## Phosphorus-doped crystals: substitution energy and distance to the site's neighbours

The table below lists the substitution energy and distance to the site's neighbours of 8 phosphorus-doped crystals. All values were calculated with SevenNet-l3i5+D3(BJ) in SevenNet 0.13.0.

| crystal | crystal structure | defect | substitution energy (eV) | mean distance to neighbours (Å) |
|---|---|---|---|---|
| Si2SnC3 | Imm2 | P-doped, cell of 30 atoms | 0.455 | 2.197 |
| Lu2TaNbO8 | P2 | P-doped, cell of 24 atoms | 6.923 | 2.373 |
| ZrHf3Se8 | P-3m1 | P-doped, cell of 36 atoms | 1.635 | 2.537 |
| Zn2TeSe | P3m1 | P-doped, cell of 36 atoms | 0.553 | 2.312 |
| Mo2Se3S | P-6m2 | P-doped, cell of 36 atoms | 0.971 | 2.434 |
| BiSbTeSe2 | – | P-doped, sheet, cell of 35 atoms | 0.495 | 2.968 |
| MoS2 | P6_3/mmc | P-doped, +0.75% biaxial strain in the (0001) plane, cell of 24 atoms | 1.063 | 2.413 |
| Ga5InN6 | R3 | P-doped, cell of 24 atoms | 1.591 | 2.250 |

Between the distance to the site's neighbours and the substitution energy, no consistent trend can be seen here. The substitution energy spans from 0.455 eV for P-doped Si2SnC3 to 6.923 eV for P-doped Lu2TaNbO8.

All defects considered here are neutral. Their energies refer to atoms exchanged with the pure elements.